A look at the electron affinity, band gap and ionisation energy of films with (11-20) faces that contain selenium

Using GPAW and PBEsol+D3(BJ), I worked out the electron affinity, band gap and ionisation energy of 8 films with (11-20) faces that contain selenium. The results are gathered in the table. The geometries were relaxed beforehand, using r2SCAN.

| crystal | crystal structure | film | electron affinity (eV) | band gap (eV) | ionisation energy (eV) |
|---|---|---|---|---|---|
| Zn2TeSe(11-20) | P3m1 | 6.3 Å | 3.6 | 2.1 | 5.686 |
| ZnCdSe2(11-20) | P3m1 | 12.4 Å | 4.3 | 1.4 | 5.697 |
| CdHgSeS(11-20) | P3m1 | 8.5 Å | 4.5 | 1.2 | 5.781 |
| CdSe(11-20) | wurtzite | 6.4 Å | 4.1 | 1.8 | 5.887 |
| MgBeSe2(11-20) | P3m1 | 9.7 Å | 3.0 | 2.9 | 5.827 |
| ZnHgTeSe(11-20) | P3m1 | 10.8 Å | 4.5 | 0.8 | 5.347 |
| Zn3SeS2(11-20) | P3m1 | 7.7 Å | 3.7 | 2.2 | 5.936 |
| ZnBeCdSe3(11-20) | P3m1 | 7.9 Å | 3.9 | 1.9 | 5.814 |

Averaging the electron affinity gives 4.2 eV for the 4 crystals that contain cadmium and 3.7 eV for all the others. I see a general tendency for the band gap to be smaller when the electron affinity is larger. It is a tendency, not a law. The tendency does not hold for Zn3SeS2(11-20) compared with Zn2TeSe(11-20). Although the electron affinity of Zn3SeS2(11-20) is larger (3.7 eV against 3.6 eV), its band gap, 2.2 eV, is larger than the 2.1 eV of Zn2TeSe(11-20).